For 10 crystals that contain oxygen, the following table gives the density and minimum direct gap as calculated with BEEF-vdW in VASP. The mean atomic mass is fixed by the formula, so it is not a calculated result like the rest.

```
crystal	density (g/cm³)	mean atomic mass (u)	minimum direct gap (eV)
SrHf2PbO6 (Imm2)	8.78	75	3.713
HfGe2SnO8 (I-4)	7.33	48	2.138
YTaO4 (P2/c)	7.28	56	4.431
HfTiGe2O8 (I-4)	6.74	42	2.596
SnO2 (rutile)	6.57	50	0.637
ZnSnO3 (R3c)	6.49	46	1.130
Cu2O (Pn-3m)	5.75	48	0.487
SiGeO4 (I4_1md)	5.13	27	2.759
Ge2N2O (Cmc2_1)	4.42	38	2.757
TiO2 (C2/m)	3.59	27	2.877
```

Of all the crystals in the table, YTaO4 has the largest minimum direct gap at 4.431 eV, while Cu2O has the smallest minimum direct gap at 0.487 eV. In this table, the density and the minimum direct gap show no clear relation to each other.